The table lists 12 crystals that contain magnesium together with their mean nearest-neighbour distance, extinction coefficient at 589 nm, median optical transition energy and formation energy, calculated with HSE06 in VASP 6.6.1.

| crystal | mean nearest-neighbour distance (Å) | extinction coefficient at 589 nm | median optical transition energy (eV) | formation energy (eV/atom) |
|---|---|---|---|---|
| Mg5HgO6 (P-6m2) | 2.060 | 0.11 | 10.0 | -2.2519 |
| MgGe2SeS2 (I4/mmm) | 2.683 | 2.34 | 3.0 | -0.5467 |
| Mg2AsP7 (P1) | 2.274 | 0.10 | 5.5 | -0.3595 |
| Mg2HgAs2 (P3m1) | 2.718 | 1.14 | 3.5 | -0.4223 |
| Mg3ZnSe2S2 (Cmm2) | 2.438 | 0.00 | 7.6 | -1.3208 |
| Mg3BN3 (P4/mmm) | 1.747 | 0.04 | 9.1 | -0.8914 |
| MgAs3P (Pc) | 2.394 | 0.30 | 4.8 | -0.3057 |
| MgBe3Ge4P8 (C2) | 2.228 | 0.00 | 5.6 | -0.3093 |
| Mg2ZnAs2 (P3m1) | 2.611 | 0.14 | 4.4 | -0.5907 |
| MgSn2SeS2 (I4/mmm) | 2.659 | 0.88 | 3.7 | -0.6914 |
| Mg2SiSnAs4 (I-4) | 2.455 | 0.10 | 4.8 | -0.4064 |
| Mg3BeGe4P8 (C2) | 2.328 | 0.01 | 5.4 | -0.3257 |

The mean nearest-neighbour distance and the median optical transition energy tend to move in opposite directions across the table. Of Mg3ZnSe2S2 and Mg2AsP7, it is Mg3ZnSe2S2 that has the larger mean nearest-neighbour distance (2.438 Å, against 2.274 Å for Mg2AsP7). Its median optical transition energy, however, is higher: 7.6 eV against 5.5 eV.